Crystals with the half-Heusler structure, calculated transverse speed of sound, band gap, Poisson's ratio and lattice parameter a

Below are the transverse speed of sound, band gap, Poisson's ratio and lattice parameter a of 8 crystals with the half-Heusler structure. The values come from PBEsol calculations done in VASP, not from measurement.

```
crystal  transverse speed of sound (km/s)  band gap (eV)  Poisson's ratio  a (Å)
HfRhP                                 2.4            1.0             0.35  5.889
CaMgGe                                3.2            0.7             0.22  6.712
YPdSb                                 2.5            0.2             0.29  6.511
CePdSn                                2.0            0.2             0.34  6.623
VRuSb                                 2.4            0.2             0.37  5.973
LiCdBi                                1.6            0.0             0.30  6.801
InCuGe                                0.6            0.0             0.48  6.168
FeNiSb                                1.8            0.0             0.40  5.763
```

In most cases, the crystal with the higher transverse speed of sound also has the larger band gap. Against the tendency, the band gap of YPdSb is smaller than that of HfRhP (0.2 eV against 1.0 eV), even though YPdSb has the higher transverse speed of sound (2.5 km/s against 2.4 km/s). At the top of the range in transverse speed of sound sits CaMgGe with 3.2 km/s, and at the bottom InCuGe with 0.6 km/s.